Listed below are the formation energy, volume per atom, maximum zone-centre phonon frequency without LO shift and bulk modulus of 11 crystals that contain hafnium, each of them calculated at the PET-MAD-S 1.6 level with UPET 0.3.1.

| crystal | formation energy (eV/atom) | volume per atom (Å³) | max. phonon at Γ, no LO shift (cm⁻¹) | bulk modulus (GPa) |
|---|---|---|---|---|
| HfSnTe2S2 (Imma) | -0.79 | 27.56 | 291.9 | 35 |
| Hf3SiSe8 (C2/m) | -1.06 | 24.07 | 303.7 | 63 |
| HfTi8 (Amm2) | 0.01 | 17.69 | 230.1 | 104 |
| HfTiSi4 (F222) | -0.48 | 15.06 | 383.0 | 134 |
| HfVSi2 (P2_1/m) | -0.59 | 14.97 | 456.4 | 160 |
| Hf3Pt4Si (Pm) | -1.01 | 17.74 | 354.8 | 164 |
| Hf4AlN3 (P6_3/mmc) | -1.54 | 13.60 | 542.8 | 179 |
| Zr3HfN4 (R-3m) | -1.97 | 12.04 | 494.3 | 211 |
| Zr2HfNb2N5 (Cm) | -1.65 | 11.61 | 544.1 | 220 |
| Hf2Ti3C5 (R-3m) | -1.05 | 11.15 | 713.1 | 226 |
| HfTi2NbN4 (P2/m) | -1.76 | 10.36 | 564.8 | 245 |

The highest bulk modulus in the table is found for HfTi2NbN4, namely 245 GPa, and the lowest for HfSnTe2S2, namely 35 GPa. On the whole, crystals with a higher bulk modulus tend to have a smaller volume per atom, although the tendency is not without exceptions. Hf3Pt4Si runs against this tendency: its bulk modulus of 164 GPa is higher than that of HfTiSi4 (134 GPa), yet its volume per atom, 17.74 Å³, is larger than the 15.06 Å³ found for HfTiSi4. Taken as a group, the 4 crystals that contain nitrogen show a mean bulk modulus of 214 GPa, compared with 127 GPa for the others. Calculations of this kind cannot show whether all of these crystals can actually be made, and some of them exist only on paper.